**Calculated band gaps of crystals of space group C2/m that contain oxygen**

The table below lists the band gaps of 11 crystals of space group C2/m that contain oxygen, as calculated with MS2 in VASP. The crystal structures had been relaxed beforehand with another method, PBEsol. The column for mean atomic mass is included for comparison. It is fixed by the formula rather than obtained from the calculations.

```
crystal    band gap (eV)  mean atomic mass (u)
FeCuO2             0.269                 37.85
Hf3GeO8            2.685                 61.34
AlInO3             2.418                 37.96
Si3GeO8            4.468                 23.74
TaPO5              4.230                 41.70
BaMoP2O8           0.000                 35.27
GeSn3O8            1.264                 46.40
Ga2O3              2.493                 37.49
AlRuSb2O6          0.000                 46.76
LaAlO3             3.280                 42.78
TiV3O8             0.000                 27.39
```

Compare FeCuO2 and AlInO3. Their mean atomic mass is almost equal, at 37.85 u and 37.96 u, whereas the band gap is 0.269 eV for the one and 2.418 eV for the other. In this table, mean atomic mass and band gap show no clear relation to each other.